# Table of maximum atomic spin moment and mean nearest-neighbour distance for films that contain nickel

The table lists the maximum atomic spin moment and mean nearest-neighbour distance of 10 films that contain nickel, calculated with PBE in Quantum ESPRESSO.

```
crystal           crystal structure                     film  max. spin moment of an atom (μB)  mean nearest-neighbour distance (Å)
MnNi2Sn(110)                Heusler                    8.6 Å                               3.8                                2.542
FeNi3(111)               Cu3Au type                    6.1 Å                               3.0                                2.472
Fe3Ni2(110)                  I4/mmm                    7.1 Å                               3.0                                2.473
Fe2Co2NiPt(110)              P4/mmm                    4.1 Å                               3.0                                2.382
Fe3CoNi(0001)                     –   8 Å, Ni at the surface                               2.8                                2.383
CoNiPt2(110)                   Pmmm                    4.4 Å                               2.2                                2.564
CoNiPt(010)                    Imm2                    3.6 Å                               2.1                                2.457
MgNiF4(100)                    Cmmm                    6.6 Å                               1.6                                1.958
NiPd(100)                      Pmmn                    5.4 Å                               1.0                                2.481
Ni2Cu5Pt7(11-20)                  –  10 Å, Ni at the surface                               0.8                                2.583
```

Knowing the maximum atomic spin moment of a crystal here says little about its mean nearest-neighbour distance. The 4 crystals that contain iron have a mean maximum atomic spin moment of 3.0 μB, the others one of 1.9 μB.